## The minimum direct gap and electron affinity of selected films with (11-20) faces, as calculated

This data set lists the minimum direct gap and electron affinity of 13 films with (11-20) faces, all calculated with PBEsol in GPAW.

```
crystal	crystal structure	film	minimum direct gap (eV)	electron affinity (eV)
ZnCdTe2(11-20)	P3m1	6.6 Å	2.0	3.55
BaZrS3(11-20)	P3m1	8.9 Å	1.7	2.78
BN(11-20)	wurtzite	10.2 Å	4.3	2.66
ZnHgS2(11-20)	P3m1	7.9 Å	1.6	4.37
GaAlAs2(11-20)	R3m	16.0 Å	1.1	4.29
CdHg2S3(11-20)	P3m1	4.2 Å	1.5	4.18
LaLuO3(11-20)	P3m1	3.7 Å	3.0	1.62
Mg2ZnS3(11-20)	P-3m1	9.1 Å	1.0	4.04
InAuTe2(11-20)	P3m1	6.8 Å	0.7	4.48
HgSe(11-20)	wurtzite	10.9 Å	0.6	4.81
CdSiCS(11-20)	P3m1	6.7 Å	1.2	3.90
ScInN2(11-20)	R-3m	6.5 Å	0.4	3.98
HgP2(11-20)	P6_3/mmc	4.9 Å	1.1	3.80
```

As a rule, though not without exceptions, the crystals whose electron affinity is larger are those whose minimum direct gap is smaller. Set against ScInN2(11-20), ZnHgS2(11-20) breaks the pattern: with 4.37 eV its electron affinity is larger than the 3.98 eV of ScInN2(11-20), but with 1.6 eV its minimum direct gap is larger than the 0.4 eV of ScInN2(11-20).